Crystals of space group P-3m1: shear modulus and elastic constant C12

Calculations with PBEsol in the unnamed plane-wave code gave the shear modulus and elastic constant C12 of 9 crystals of space group P-3m1, which are collected in this table.

<table>
<tr><th>crystal</th><th>shear modulus (GPa)</th><th>C12 (GPa)</th></tr>
<tr><td>BaCd2As2</td><td>28.9</td><td>30.9</td></tr>
<tr><td>Ba2MgS3</td><td>22.6</td><td>42.7</td></tr>
<tr><td>MgCdS2</td><td>28.2</td><td>59.5</td></tr>
<tr><td>Mg2GeO4</td><td>62.7</td><td>71.9</td></tr>
<tr><td>AlCu2Ag</td><td>44.7</td><td>108.2</td></tr>
<tr><td>Hf2CO</td><td>130.4</td><td>114.4</td></tr>
<tr><td>Nb2VC3</td><td>208.9</td><td>162.2</td></tr>
<tr><td>Nb2Mo</td><td>56.6</td><td>162.3</td></tr>
<tr><td>Ir3Si2</td><td>112.9</td><td>196.1</td></tr>
</table>

The calculated elastic constant C12 was highest for Ir3Si2 (196.1 GPa) and lowest for BaCd2As2 (30.9 GPa). The elastic constant C12 tended to follow the shear modulus. Crystals whose shear modulus was higher generally showed a higher elastic constant C12. The tendency did not hold for Hf2CO and Nb2Mo. Hf2CO had a shear modulus of 130.4 GPa and an elastic constant C12 of 114.4 GPa, while Nb2Mo had 56.6 GPa and 162.3 GPa, so the higher shear modulus came with the lower elastic constant C12. A mean elastic constant C12 of 58.0 GPa was found for the 3 crystals that contain magnesium, compared with 129.0 GPa for the remaining ones.